Degree of spin polarisation near the Fermi level and net spin moment per atom across crystals of space group P6/mmm, computed values

For 12 crystals of space group P6/mmm we computed the degree of spin polarisation near the Fermi level and net spin moment per atom with WC in FLEUR, and the results are collected in the table. We did not relax the structures with the same method. They had been relaxed with PBEsol before these calculations.

```
crystal,degree of spin polarisation (%),net moment per atom (μB)
GdCu5,2,1.20
YRu3Sn2,6,0.10
Mn3ZnGe2,6,0.75
Mn3Ge2Sn,14,0.94
LaMn2Co3,14,1.10
LaNi5,18,0.19
YNi5,20,0.23
Mn3Ge2Pb,23,0.95
Li3LaMn2,36,1.11
CdCo,48,0.65
FeGe,56,0.64
GdCo5,73,2.31
```

GdCo5 has the highest degree of spin polarisation near the Fermi level in the table, at 73 %, and GdCu5 has the lowest degree of spin polarisation near the Fermi level, at 2 %. The net spin moment per atom does not follow the degree of spin polarisation near the Fermi level in any clear way across these crystals. Of the crystals in the table, 3 contain cobalt. Their mean degree of spin polarisation near the Fermi level is 45 %, while the others have a mean of 20 %.